### A comparison of density and volume per atom for crystals of space group P-6m2

For this report, the density and volume per atom of 10 crystals of space group P-6m2 were calculated with r2SCAN using VASP, and the results are collected in the following table.

| crystal | density (g/cm³) | volume per atom (Å³) |
|---|---|---|
| InAu9Sn2 | 14.1 | 20.80 |
| InCu3PdBi | 10.1 | 17.08 |
| Ru3Ge2 | 9.6 | 15.50 |
| Al2Ru3 | 7.7 | 15.42 |
| Ag2BC | 7.4 | 13.35 |
| MgMoN2 | 6.2 | 10.00 |
| MgCdTe2 | 5.9 | 27.43 |
| Sc2CdSnO6 | 5.2 | 13.30 |
| Al6CoCu | 4.1 | 14.39 |
| Mg6InCd | 3.6 | 21.67 |

At 14.1 g/cm³, the density of InAu9Sn2 is the highest in the table, whereas Mg6InCd has the lowest density, with 3.6 g/cm³. Knowing the volume per atom of a crystal in this table does not give a clear indication of its density.

Since density is simply the mean atomic mass divided by the volume per atom, it follows directly from these two quantities. For a mass in u and a volume in Å³, the conversion to g/cm³ requires a factor of 1.6605. The 3 crystals that contain cadmium have a mean density of 4.9 g/cm³, compared with 8.5 g/cm³ for the rest.